**Calculated formation energy, mean nearest-neighbour distance and maximum zone-centre phonon frequency without LO shift of crystals that contain copper**

Using the unnamed code at the PBEsol level, we have calculated the formation energy, mean nearest-neighbour distance and maximum zone-centre phonon frequency without LO shift of 11 crystals that contain copper. The results are collected in the table below.

```
crystal      structure  formation energy (eV/atom)  mean nearest-neighbour distance (Å)  max. phonon at Γ, no LO shift (cm⁻¹)
CuIr3            P-6m2                       0.113                                 2.65                                   245
CuPd2Sb           P3m1                       0.076                                 2.62                                   229
AlCuIrRu          P3m1                      -0.074                                 2.57                                   352
CuAu2Sn3         P-3m1                      -0.177                                 2.70                                   211
Al2Cu           I4/mcm                      -0.181                                 2.51                                   325
Ti3AlCu2        P4/mmm                      -0.192                                 2.68                                   323
TiAlCoCu          P4mm                      -0.373                                 2.49                                   324
ThCu2Ge2        I4/mmm                      -0.532                                 2.57                                   252
ZrCuN2            P3m1                      -0.644                                 2.00                                   633
CdCu3SiSnO8        R3m                      -1.202                                 1.86                                   962
ThRbCuS3          Cmcm                      -1.507                                 2.56                                   339
```

In broad terms, the maximum zone-centre phonon frequency without LO shift tends to be lower where the mean nearest-neighbour distance is larger. AlCuIrRu and TiAlCoCu run counter to this tendency. The mean nearest-neighbour distance of AlCuIrRu (2.57 Å) exceeds that of TiAlCoCu (2.49 Å), whereas the maximum zone-centre phonon frequency without LO shift of AlCuIrRu (352 cm⁻¹) is higher than that of TiAlCoCu (324 cm⁻¹). Across the table, the mean nearest-neighbour distance spans from 1.86 Å in CdCu3SiSnO8 up to 2.70 Å in CuAu2Sn3.